For this report, the band gap and mean nearest-neighbour distance of 12 crystals of space group I-42m were calculated with PBEsol using GPAW, and the results are collected in the following table. The mean atomic mass is included for comparison, and it is obtained from the chemical formula rather than from the calculations.

| crystal | band gap (eV) | mean nearest-neighbour distance (Å) | mean atomic mass (u) |
|---|---|---|---|
| Zr2HfGeO8 | 4.139 | 1.9473 | 46.80 |
| MgCu2SnSe4 | 0.000 | 2.4449 | 73.25 |
| Rb2GaInSe4 | 1.925 | 2.7109 | 83.92 |
| K2GaInSe4 | 1.928 | 2.6990 | 72.33 |
| KLaTi2O6 | 1.980 | 2.0808 | 36.97 |
| NbCu3Se4 | 0.151 | 2.3933 | 74.93 |
| LaYSc2O6 | 3.252 | 2.1150 | 41.37 |
| ZnGa2Se4 | 1.042 | 2.4398 | 74.39 |
| Cs2GaInSe4 | 1.879 | 2.7331 | 95.78 |
| In4GeSb2Se | 0.000 | 2.6812 | 106.80 |
| Ga4GeSb2Se | 0.000 | 2.5192 | 84.25 |
| KScHf2O6 | 3.200 | 2.1477 | 53.70 |

There is a tendency in the table for a larger mean nearest-neighbour distance to go together with a higher mean atomic mass, even if not every crystal fits it. When K2GaInSe4 and NbCu3Se4 are compared, the tendency is reversed: K2GaInSe4 has the larger mean nearest-neighbour distance, 2.6990 Å against 2.3933 Å, yet its mean atomic mass is lower, 72.33 u against 74.93 u.

Whether all of these crystals can be made is not something these calculations can show, and some of them are purely hypothetical.